## Calculated electron affinity, band gap and ionisation energy, sheets that contain oxygen

The electron affinity, band gap and ionisation energy given here for 6 sheets that contain oxygen came from HSEsol calculations run in VASP. All crystal structures came from an earlier relaxation with PBE+D3(BJ).

```
crystal                          form  electron affinity (eV)  band gap (eV)  ionisation energy (eV)
Bi2S2O                   single layer                     4.2           1.23                   5.386
Sb2Te2O                  single layer                     3.7           1.39                   5.061
NiO2                         4 layers                     7.1           2.33                   9.468
Hg6Si2O7                     2 layers                     3.9           2.63                   6.547
V2O5                         2 layers                     7.1           2.79                   9.891
SnO2      parallel, O over a deeper O                     5.8           3.79                   9.639
```

At the two ends of the range of ionisation energy stood V2O5 with 9.891 eV and Sb2Te2O with 5.061 eV. A higher ionisation energy tended to go with a larger electron affinity in this table. Not every pair followed it. Hg6Si2O7 had a higher ionisation energy than Bi2S2O (6.547 eV against 5.386 eV), but an electron affinity of 3.9 eV, which was smaller than the 4.2 eV of Bi2S2O.